We compute the minimum optical phonon frequency and formation energy of 12 crystals of space group P4/mmm with r2SCAN, using the unnamed code, and collect the results in the table below.

```
crystal	min. optical phonon at Γ (cm⁻¹)	formation energy (eV/atom)
KLaHf2Se6	-80.57	-1.5820
KNaTa2O6	-54.36	-2.8993
Sr2ZrNbO6	48.86	-3.2973
AuPd2Sn	52.04	-0.3284
GaInSe2	53.46	-0.4561
ZnAgPt2	69.06	-0.3383
La2CdCu	70.64	-0.2412
Y2ZnPt	86.24	-0.8663
HfTiGe2	91.95	-0.5858
CuAu	135.99	-0.0570
TaCo2Ru	143.77	-0.1029
ZnAg	152.24	-0.0289
```

The minimum optical phonon frequency and the formation energy follow a common trend: where the minimum optical phonon frequency is higher, the formation energy is usually higher too. One exception is Y2ZnPt: its minimum optical phonon frequency is higher than that of AuPd2Sn (86.24 cm⁻¹ against 52.04 cm⁻¹), yet its formation energy is lower (-0.8663 eV/atom against -0.3284 eV/atom).

Where the table gives a negative phonon frequency, the frequency is imaginary, and the structure is not stable in this form.